### Summary: defect formation energy and maximum shift of a host atom of point defects in crystals that contain carbon

The table lists the defect formation energy and maximum shift of a host atom of 7 point defects in crystals that contain carbon, which I calculated with PET-MAD-S 1.6 in UPET.

\begin{tabular}{lrrrr}
\hline
crystal & crystal structure & defect & defect formation energy (eV) & max. shift of a host atom (Å) \\
\hline
NbMo2CN2 & P3m1 & N interstitial, cell of 25 atoms & 3.0 & 0.544 \\
Si7C & Amm2 & Si-on-C antisite, cell of 32 atoms & -1.9 & 0.327 \\
TaMoC2 & P-6m2 & Ta vacancy, cell of 35 atoms & 4.9 & 0.149 \\
KAgMo2C2 & P-6m2 & Mo vacancy, cell of 23 atoms & 2.2 & 0.145 \\
Ca2Y2As2C & P-6m2 & C vacancy, cell of 27 atoms & 0.5 & 0.128 \\
V2C & CdI2 type & V vacancy, +2.25\% biaxial strain in the (0001) plane, cell of 26 atoms & 3.7 & 0.073 \\
LaB5C & P4mm & La vacancy, cell of 55 atoms & 2.3 & 0.053 \\
\hline
\end{tabular}

There is no clear pattern connecting the maximum shift of a host atom with the defect formation energy in these data. Taking the 3 crystals that contain molybdenum separately, I get a mean defect formation energy of 3.4 eV. The other crystals average 1.1 eV. Each defect is neutral, and its energy assumes that atoms are exchanged with the pure elements.